Surface energy, electron affinity, ionisation energy and minimum direct gap for films with (001) faces that contain iodine

Calculated values of surface energy, electron affinity, ionisation energy and minimum direct gap follow for 8 films with (001) faces that contain iodine. Method: PBE. Program: GPAW 26.7.0.

| crystal | crystal structure | film | surface energy (J/m²) | electron affinity (eV) | ionisation energy (eV) | minimum direct gap (eV) |
|---|---|---|---|---|---|---|
| CsI3(001) | Pnma | 10.5 Å | 0.06 | 4.118 | 6.04 | 1.92 |
| NaI(001) | rock salt | 12.8 Å | 0.09 | 2.321 | 6.02 | 3.70 |
| BaI2(001) | Pnma | 16.3 Å | 0.10 | 2.312 | 5.95 | 3.70 |
| KI(001) | rock salt | 10.8 Å | 0.11 | 1.858 | 5.70 | 3.84 |
| TlI(001) | rock salt | 3.6 Å | 0.15 | 2.343 | 5.02 | 2.68 |
| Hg2As3I(001) | C2/c | 4.2 Å | 0.19 | 3.744 | 5.03 | 1.49 |
| SrLaI4(001) | C2/c | 6.2 Å | 0.21 | 2.582 | 2.95 | 0.37 |
| SrI2(001) | Pnma | 8.5 Å | 0.31 | 4.036 | 6.34 | 2.30 |

A larger minimum direct gap tends to go with a smaller electron affinity, though not in every case. One exception: CsI3(001) has a larger minimum direct gap than SrLaI4(001), 1.92 eV against 0.37 eV, but a larger electron affinity, 4.118 eV against 2.582 eV. KI(001) has the largest minimum direct gap in the table, at 3.84 eV, and SrLaI4(001) the smallest, at 0.37 eV.